This table holds the lattice parameter a, formation energy, density of states near the Fermi level and lattice parameter b of 7 crystals of space group P2/m that contain selenium, calculated with r2SCAN+rVV10 in VASP.

| crystal | a (Å) | formation energy (eV/atom) | DOS within 0.2 eV of the Fermi level (states/eV per atom) | b (Å) |
|---|---|---|---|---|
| PdMoSe4 | 5.6004 | −0.31 | 0.611 | 3.5130 |
| MoSnSe4 | 5.8526 | −0.38 | 0.517 | 3.5936 |
| TaPtSe4 | 5.9962 | −0.56 | 0.512 | 3.6481 |
| ReSnSe4 | 5.6840 | −0.26 | 0.485 | 3.7011 |
| PtWSe4 | 5.6985 | −0.26 | 0.479 | 3.5510 |
| ZrCrSe4 | 5.9784 | −1.06 | 0.416 | 3.6820 |
| ZrVSe4 | 6.0836 | −1.16 | 0.357 | 3.6137 |

ZrVSe4 has the largest lattice parameter a in the table, 6.0836 Å, and PdMoSe4 has the smallest lattice parameter a, 5.6004 Å. On the whole, the formation energy is lower where the lattice parameter a is larger. An exception is PtWSe4: its lattice parameter a is larger than that of PdMoSe4 (5.6985 Å against 5.6004 Å), yet its formation energy is higher (−0.26 eV/atom against −0.31 eV/atom).